## Calculated electron affinity and minimum direct gap for films with (11-20) faces that contain oxygen

For this table we calculated the electron affinity and minimum direct gap of 10 films with (11-20) faces that contain oxygen, using HSE06@PBE as implemented in GPAW. Structure relaxation was done in an earlier step, using PBE.

\begin{tabular}{lrrrr}
\hline
crystal & crystal structure & film & electron affinity (eV) & minimum direct gap (eV) \\
\hline
Li2TaNbO6(11-20) & R-3 & 7.8 Å & 3.48 & 4.6 \\
Y2O3(11-20) & P-3m1 & 5.5 Å & 1.45 & 3.7 \\
PbSbAsO6(11-20) & P312 & 10.4 Å & 4.42 & 3.9 \\
MgZnO2(11-20) & R3m & 9.8 Å & 3.47 & 3.6 \\
YAlO3(11-20) & R-3c & 10.6 Å & 2.10 & 5.7 \\
SnPbO2(11-20) & R3m & 5.7 Å & 3.14 & 1.9 \\
HgAs2O6(11-20) & P-31m & 5.0 Å & 4.38 & 4.3 \\
BaSrO2(11-20) & R-3m & 5.7 Å & 1.50 & 2.3 \\
LaAgO2(11-20) & R-3m & 7.7 Å & 1.61 & 4.0 \\
Mg3ZnO4(11-20) & P3m1 & 6.6 Å & 2.92 & 4.0 \\
\hline
\end{tabular}

Of all entries, Y2O3(11-20) has the smallest electron affinity and PbSbAsO6(11-20) the largest, at 1.45 eV and 4.42 eV respectively. For these crystals, minimum direct gap and electron affinity vary largely independently of each other.